Here we turn to 7 crystals of space group P4/nmm. Their longitudinal speed of sound and mean nearest-neighbour distance, as calculated with MACE-MPA-0 in MACE 0.3.16, are listed in the table that follows.

```
crystal     longitudinal speed of sound (km/s)  mean nearest-neighbour distance (Å)
TiVN                                       8.1                                 2.00
TiCrN2                                     7.5                                 2.06
HfTiC2                                     7.4                                 2.18
BaSrZrSnO6                                 6.5                                 2.25
ZrSiO                                      8.0                                 2.29
HfNiGe                                     4.7                                 2.57
MoSiAs                                     6.5                                 2.57
```

In most cases, a crystal with a higher longitudinal speed of sound has a smaller mean nearest-neighbour distance, though this should be read as a tendency rather than a strict rule. ZrSiO is one case that doesn't fit. Its longitudinal speed of sound of 8.0 km/s is higher than the 7.4 km/s of HfTiC2. Its mean nearest-neighbour distance of 2.29 Å is larger than the 2.18 Å of HfTiC2.